This table covers 15 point defects in crystals that contain fluorine and gives change in volume per atom and maximum gap near the Fermi level for each. The values come from PBE calculations run in Quantum ESPRESSO.

```
crystal,crystal structure,defect,change in volume (%),max. gap near the Fermi level (eV)
SrAgSeF,P4/nmm,25% As,0.501,0.89
ScF3,ReO3 type,"Mn-doped, cell of 32 atoms",-1.628,1.63
CsLaNF,R3m,"S-doped, cell of 28 atoms",4.207,1.63
KAuF4,I4/mcm,"Cl-doped, cell of 24 atoms",4.633,2.25
AsH4F,P6_3mc,"O-doped, cell of 36 atoms",1.479,2.87
CdF2,fluorite,"Bi-doped, cell of 24 atoms",4.397,3.10
CaMgF4,Cmmm,"Ag-doped, cell of 24 atoms",3.671,4.11
YF3,Pnma,25% Ti,-5.168,4.24
MgZnF4,Cmmm,"Al-doped, −2% biaxial strain in the (001) plane, cell of 24 atoms",1.084,4.43
KNaTiF6,F-43m,"Ba-doped, cell of 36 atoms",0.413,4.89
LiAsF6,R-3,"Sn-doped, cell of 32 atoms",8.096,5.10
BaClF,P4/nmm,"Br-doped, cell of 24 atoms",1.174,5.32
SrClF,P4/nmm,"Pb-doped, cell of 24 atoms",0.387,5.33
CaF2,fluorite,"O-doped, cell of 24 atoms",0.585,5.80
KMgF3,cubic perovskite,"Al-doped, cell of 35 atoms",2.020,6.61
```

At the top for maximum gap near the Fermi level stands Al-doped KMgF3, with 6.61 eV. At the bottom stands SrAgSeF with 25% As, with 0.89 eV. In this table the maximum gap near the Fermi level neither rises nor falls with the change in volume per atom in any clear way.